For 18 crystals that contain aluminium I give here the densities of states near the Fermi level. The values come from my own calculations with PBE, run in CP2K. Before these calculations I relaxed the crystal structures with a different method, LDA. Unlike the other columns, the mean atomic mass comes from the formula and not from any calculation.

| crystal | DOS within 0.2 eV of the Fermi level (states/eV per atom) | mean atomic mass (u) |
|---|---|---|
| Hf2TiAlC4 (Pmmm) | 0.327 | 60 |
| TiTaAl6 (Cmmm) | 0.283 | 49 |
| Al2AsN (Pmn2_1) | 0.084 | 36 |
| CsYAl8 (C2/m) | 0.247 | 44 |
| La2AlRuO6 (Fm-3m) | 0.418 | 50 |
| VAlO3 (R3c) | 0.616 | 25 |
| Al3Ga3Au2Ir2 (Pm) | 0.209 | 107 |
| KYAl8 (C2/m) | 0.285 | 34 |
| La2AlFeO6 (Fm-3m) | 0.253 | 46 |
| AlNi2Bi (Pmn2_1) | 0.544 | 88 |
| Al4SiC2 (R3m) | 0.407 | 23 |
| HfAl3 (I4/mmm) | 0.274 | 65 |
| ZrTa3AlC5 (R3m) | 0.220 | 72 |
| Al6CuAg (P4/mmm) | 0.351 | 42 |
| TiTaAl4 (Amm2) | 0.401 | 56 |
| TiAl2 (Cmmm) | 0.423 | 34 |
| Al2Co (Cmmm) | 0.408 | 38 |
| ZrHfAl (Ima2) | 1.024 | 99 |

Knowing the density of states near the Fermi level of a crystal in this table tells little about its mean atomic mass. Taking only the 3 crystals that contain hafnium, I get a mean density of states near the Fermi level of 0.542 states/eV per atom. For the rest the mean is 0.343 states/eV per atom.